The table that follows gathers 12 crystals of space group C2/m that contain oxygen together with their band gap, volume per atom and density. The values are not measured but calculated, with PBEsol as implemented in VASP 6.6.1. I have included the mean atomic mass for reference. It is taken from the formula, not computed.

\begin{tabular}{lrrrr}
\hline
crystal & band gap (eV) & mean atomic mass (u) & volume per atom (Å³) & density (g/cm³) \\
\hline
Na7LiO4 & 1.308 & 19.3 & 15.19 & 2.113 \\
CuH4Cl2O2 & 0.000 & 18.9 & 12.24 & 2.571 \\
Y2Ti2O7 & 3.873 & 35.0 & 14.56 & 3.998 \\
LaY2Cu3O6 & 2.531 & 50.3 & 15.91 & 5.248 \\
BaZr2O5 & 3.121 & 50.0 & 15.08 & 5.502 \\
Ga2In2SiO8 & 1.746 & 40.4 & 12.08 & 5.553 \\
Al3Cu2AgO6 & 1.728 & 34.3 & 10.26 & 5.558 \\
LaY5Ta2O14 & 3.496 & 53.2 & 13.14 & 6.715 \\
La4AlCuO8 & 0.237 & 55.3 & 13.35 & 6.877 \\
Ru3WO8 & 0.000 & 51.3 & 10.56 & 8.059 \\
Hf3VO8 & 0.000 & 59.5 & 11.68 & 8.467 \\
Hf4SnO10 & 2.686 & 66.2 & 10.64 & 10.330 \\
\hline
\end{tabular}

Looking down the table, I see that the crystals with a larger volume per atom mostly show a lower density. Consider BaZr2O5 and CuH4Cl2O2. The volume per atom is 15.08 Å³ for BaZr2O5 and 12.24 Å³ for CuH4Cl2O2, so BaZr2O5 has the larger volume per atom. Its density, however, is higher: 5.502 g/cm³, as against 2.571 g/cm³.

The higher density of BaZr2O5 compared with CuH4Cl2O2 comes entirely from the mass of its atoms. Its mean atomic mass is 50.0 u, whereas that of CuH4Cl2O2 is 18.9 u, and this outweighs the larger volume per atom of BaZr2O5. A further exception concerns La4AlCuO8 and Ga2In2SiO8: La4AlCuO8 has the larger volume per atom (13.35 Å³ against 12.08 Å³), yet its density of 6.877 g/cm³ is higher than the 5.553 g/cm³ of Ga2In2SiO8. One might expect La4AlCuO8, with more room per atom, to be less dense than Ga2In2SiO8. It is not, because the mean atomic mass of La4AlCuO8, 55.3 u, exceeds that of Ga2In2SiO8, 40.4 u, by enough to make up for the extra volume. The largest volume per atom in the table belongs to LaY2Cu3O6 and the smallest to Al3Cu2AgO6. The 3 crystals that contain yttrium have a mean volume per atom of 14.54 Å³, the others one of 12.34 Å³. Although the volume per atom of Na7LiO4 (15.19 Å³) is close to that of BaZr2O5 (15.08 Å³), their densities differ markedly, at 2.113 g/cm³ and 5.502 g/cm³.